# Crystals that contain lithium: elastic constant C33, shear modulus and elastic constant C11

UPET calculations at the PET-OMAD-S level gave the elastic constant C33, shear modulus and elastic constant C11 of 17 crystals that contain lithium shown in the table.

| crystal | structure | C33 (GPa) | shear modulus (GPa) | C11 (GPa) |
|---|---|---|---|---|
| Li2WGeO6 | R-3 | 301.55 | 102.4 | 272.9 |
| Li7BiO6 | R3 | 149.35 | 56.9 | 155.4 |
| LiCu2 | CdI2 type | 159.80 | 32.4 | 163.7 |
| LiAg2 | CdI2 type | 121.54 | 29.9 | 134.4 |
| LiPtClO6 | P312 | 67.23 | 28.1 | 271.5 |
| Na2LiInP2 | P-4m2 | 75.79 | 24.6 | 86.0 |
| LiBe2GeSn | P4/nmm | 157.47 | 21.9 | 85.9 |
| Li2AlPb | P4/mmm | 52.76 | 18.4 | 68.1 |
| Li2NbSbSe6 | R-3 | 76.62 | 18.1 | 59.1 |
| Li4AgCl5 | R-3m | 68.78 | 17.6 | 58.4 |
| LiIn2AgS4 | I-4 | 60.90 | 16.8 | 58.8 |
| LiAsF6 | R-3 | 50.55 | 15.8 | 31.8 |
| KLiSe | P4/nmm | 36.36 | 15.4 | 48.7 |
| Li2PdH4 | I4/mmm | 70.41 | 14.9 | 94.6 |
| LiSb | P4/mmm | 58.65 | 14.8 | 105.4 |
| Li6ZnS4 | P6_3mc | 77.30 | 12.9 | 56.9 |
| LiAgCl2 | P4/mmm | 70.02 | 12.5 | 62.8 |

Li2WGeO6 has the highest shear modulus (102.4 GPa) and LiAgCl2 the lowest (12.5 GPa). For most crystals in the table, a higher shear modulus corresponds to a higher elastic constant C11. The trend is broken by Li2NbSbSe6 and LiSb. With 18.1 GPa, Li2NbSbSe6 has a higher shear modulus than LiSb with 14.8 GPa, but the elastic constant C11 of Li2NbSbSe6 (59.1 GPa) is lower than that of LiSb (105.4 GPa). Separating the 3 crystals that contain oxygen from the others gives mean shear moduli of 62.5 GPa and 19.0 GPa, respectively.